## The mean nearest-neighbour distances of crystals of space group P4mm

Below are calculated values for 16 crystals of space group P4mm. The table gives the mean nearest-neighbour distances, computed with PBEsol in VASP 6.6.1. The calculations do not give the mean atomic mass. It is derived from the formula of each crystal.

| crystal | mean nearest-neighbour distance (Å) | mean atomic mass (u) |
|---|---|---|
| ZnSn2Pb3Se6 | 2.787 | 116.52 |
| TaAlNiRu | 2.575 | 91.92 |
| Ba2CoNiSe4 | 2.584 | 88.52 |
| Mn3Ru3Sn2 | 2.634 | 88.18 |
| Ni2Pd2SiGe | 2.339 | 71.82 |
| VNi2PdGe2 | 2.402 | 70.00 |
| MnFeNi9Pt | 2.471 | 69.51 |
| Fe3CoNiPd | 2.472 | 65.26 |
| KLaHfSnO6 | 2.188 | 57.12 |
| CaLi2ZrAs4 | 2.669 | 55.61 |
| TiVMnCo | 2.476 | 53.17 |
| CoPd2RuSi8 | 2.388 | 49.79 |
| Mg2ZnHgO4 | 2.057 | 47.32 |
| Ti2SiPbO6 | 1.911 | 42.70 |
| YScGa2N4 | 2.029 | 41.17 |
| MoSe3O12 | 1.707 | 32.80 |

As a tendency, the mean atomic mass is higher in crystals whose mean nearest-neighbour distance is larger. An exception to the trend: CaLi2ZrAs4 has a larger mean nearest-neighbour distance than Ni2Pd2SiGe (2.669 Å against 2.339 Å), but a lower mean atomic mass (55.61 u against 71.82 u). The mean nearest-neighbour distance ranges from 1.707 Å for MoSe3O12 to 2.787 Å for ZnSn2Pb3Se6.